For 10 point defects in crystals that contain selenium, the change in volume per atom and distance to the site's neighbours were calculated with PBEsol, using GPAW, and the results are collected in the following table.

| crystal | crystal structure | defect | change in volume (%) | mean distance to neighbours (Å) |
|---|---|---|---|---|
| Cd2TeSe | R3m | V-doped, cell of 28 atoms | -0.9 | 2.5373 |
| TeSe5 | P1 | 4% Sb | -0.1 | 2.6901 |
| Zn6SeS5 | P3m1 | 20% P | 0.1 | 2.3590 |
| SnPb3Se4 | Pm-3m | 6.25% Cl | 0.2 | 3.1071 |
| GaCuSe2 | I-42d | 10% Si | 0.3 | 2.4216 |
| CdHgSeS | R3m | In-doped, −1.5% biaxial strain in the (0001) plane, cell of 28 atoms | 0.4 | 2.5276 |
| Se | C2 | 4.17% Bi, +2% biaxial strain in the (11-20) plane | 0.7 | 2.7591 |
| ZnCd3Se4 | P-43m | Ag-doped, cell of 32 atoms | 0.7 | 2.5784 |
| CdSe | zinc blende | Cl-doped, cell of 32 atoms | 1.2 | 2.7803 |
| Ga2Se3 | Cc | 25% Ge | 3.4 | 2.5243 |

The distance to the site's neighbours and the change in volume per atom show no discernible correlation here. The distance to the site's neighbours ranges from 2.3590 Å for Zn6SeS5 with 20% P to 3.1071 Å for SnPb3Se4 with 6.25% Cl. With a distance to the site's neighbours of 2.5373 Å, V-doped Cd2TeSe closely matches Ga2Se3 with 25% Ge (2.5243 Å), but the change in volume per atom of V-doped Cd2TeSe, -0.9 %, is clearly distinct from the 3.4 % of Ga2Se3 with 25% Ge.